This entry collects formation energy, Young's modulus and Poisson's ratio of 7 crystals that contain molybdenum. We calculated everything with vdW-DF-cx, using SIESTA 5.4.2.

| crystal | formation energy (eV/atom) | Young's modulus (GPa) | Poisson's ratio |
|---|---|---|---|
| CoMo2 (Fmmm) | 0.04 | 218.79 | 0.3695 |
| NbMo2 (Fmmm) | -0.08 | 276.47 | 0.3151 |
| ReMo2 (Fmmm) | 0.07 | 352.69 | 0.3131 |
| HfMoN2 (P-6m2) | -1.25 | 348.51 | 0.3108 |
| Zn6Mo (Fm-3m) | 0.03 | 134.07 | 0.3024 |
| Cd6Mo (Fm-3m) | 0.17 | 102.74 | 0.2995 |
| TaMoTe4 (Pm) | -0.27 | 83.70 | 0.2382 |

Of all crystals in the table, CoMo2 has the highest Poisson's ratio (0.3695) and TaMoTe4 the lowest Poisson's ratio (0.2382). Young's modulus and Poisson's ratio tend to go up together here: where the Young's modulus is higher, the Poisson's ratio is mostly higher as well. Not every pair follows it. For ReMo2 the Young's modulus is 352.69 GPa and for CoMo2 it is 218.79 GPa, but the Poisson's ratio of ReMo2 (0.3131) is lower than that of CoMo2 (0.3695).